The effective hole mass and band gap shown for these 8 crystals of space group Cm come from PBE+D3(BJ) calculations run in GPAW.

\begin{tabular}{lrr}
\hline
crystal & hole mass (mₑ) & band gap (eV) \\
\hline
Al3In3Se4S2 & 0.36 & 1.12 \\
W2MoTeS5 & 0.82 & 0.83 \\
In4TeSeS2 & 0.19 & 0.50 \\
Al2In4Se3S3 & 1.00 & 1.26 \\
In6Te5S & 0.21 & 0.30 \\
As4Se3S3 & 0.35 & 0.75 \\
ZnSnO2 & 0.35 & 1.20 \\
Ga6Se5S & 0.24 & 0.89 \\
\hline
\end{tabular}

At 1.00 mₑ, the effective hole mass of Al2In4Se3S3 is the largest in the table. That of In4TeSeS2, at 0.19 mₑ, is the smallest. Where the band gap is larger, the effective hole mass is usually larger as well. ZnSnO2 runs against this: its band gap is larger than that of W2MoTeS5 (1.20 eV against 0.83 eV), yet its effective hole mass is smaller (0.35 mₑ against 0.82 mₑ).